**Calculated band gaps for crystals of three elements**

We use GPAW to calculate, with PBE0@PBE, the band gaps of 15 crystals of three elements. The table collects the results. All structures here are relaxed beforehand with r2SCAN. The formula gives the mean atomic mass directly, independent of the calculations.

```
crystal,band gap (eV),mean atomic mass (u)
In2AsP (Cm),1.373,84
ZnPbS2 (P-4m2),1.918,84
AlGa4As5 (Imm2),2.068,68
Al3SbAs2 (Cm),2.392,59
LiBiO3 (R-3c),2.422,53
LiNbS3 (R3c),2.425,39
NaInSe2 (R-3m),2.498,74
Na4SnO3 (Cc),3.395,32
Ca2PbO4 (Pbam),3.420,50
Pb2TeO5 (C2/m),3.439,78
LaTaO4 (P-4m2),4.635,64
ZnSiO3 (Imm2),5.273,28
TaAlO4 (Cmc2_1),5.807,45
AlGaO3 (R32),6.658,29
K2SiF6 (Fm-3m),10.689,24
```

Of all entries, K2SiF6 shows the largest band gap (10.689 eV), while In2AsP shows the smallest band gap (1.373 eV). The mean atomic mass and the band gap mostly move in opposite directions in this table. Pb2TeO5 and LiBiO3 break the tendency. The mean atomic mass is higher for Pb2TeO5 (78 u, against 53 u), while the band gap is larger for Pb2TeO5 (3.439 eV, against 2.422 eV). Splitting the table, we find a mean band gap of 1.944 eV among the 3 crystals that contain arsenic and 4.382 eV among the remaining ones.